**Crystals of space group P6/mmm: density, volume per atom and density of states near the Fermi level**

Below are 8 crystals of space group P6/mmm. For each, the table gives density, volume per atom and density of states near the Fermi level as calculated with vdW-DF-cx in SIESTA.

| crystal | density (g/cm³) | volume per atom (Å³) | DOS within 0.2 eV of the Fermi level (states/eV per atom) |
|---|---|---|---|
| ScBe5 | 2.392 | 10.4 | 0.259 |
| MgB2 | 2.607 | 9.7 | 0.237 |
| ZnBe5 | 3.289 | 9.3 | 0.153 |
| ZrBe5 | 3.612 | 10.4 | 0.257 |
| YRu3Si2 | 7.761 | 16.0 | 0.975 |
| LaPd5 | 10.295 | 18.0 | 0.830 |
| TlPb2 | 11.106 | 30.8 | 0.512 |
| LuPt5 | 17.985 | 17.7 | 0.745 |

The volume per atom follows the density in most cases. A higher density tends to mean a larger volume per atom. Compare ZnBe5 with ScBe5. ZnBe5 has the higher density (3.289 g/cm³ against 2.392 g/cm³), but its volume per atom is smaller (9.3 Å³ against 10.4 Å³). The density follows from two numbers: mean atomic mass (u) and volume per atom (Å³). Divide the first by the second and multiply by 1.6605 for g/cm³. The largest volume per atom is that of TlPb2, at 30.8 Å³. The smallest volume per atom is that of ZnBe5, at 9.3 Å³.